All entries in the table come from r2SCAN calculations in the unnamed plane-wave code and give the band gap and Debye temperature of 9 crystals of space group Pm.

```
crystal     band gap (eV)  elastic Debye temperature (K)
Ni3PtSi4             0.00                          481.7
PdPt3Si4             0.00                          353.1
Cr2Pd3Pt5            0.00                          275.0
GaIn3As2P2           0.45                          292.9
Si7Ge                0.51                          594.6
GaInAsP              0.81                          321.9
Al3GaP4              1.96                          520.7
AlGaIn2O6            2.46                          557.2
SiGe2SnO8            2.66                          757.4
```

In most cases, the larger the band gap, the higher the Debye temperature. GaIn3As2P2 runs against this trend: its band gap is larger than that of Ni3PtSi4 (0.45 eV against 0.00 eV), yet its Debye temperature is lower (292.9 K against 481.7 K). The Debye temperature is highest for SiGe2SnO8, at 757.4 K, and lowest for Cr2Pd3Pt5, at 275.0 K. The mean Debye temperature is 546.7 K among the 4 crystals that contain silicon and 393.5 K among the rest.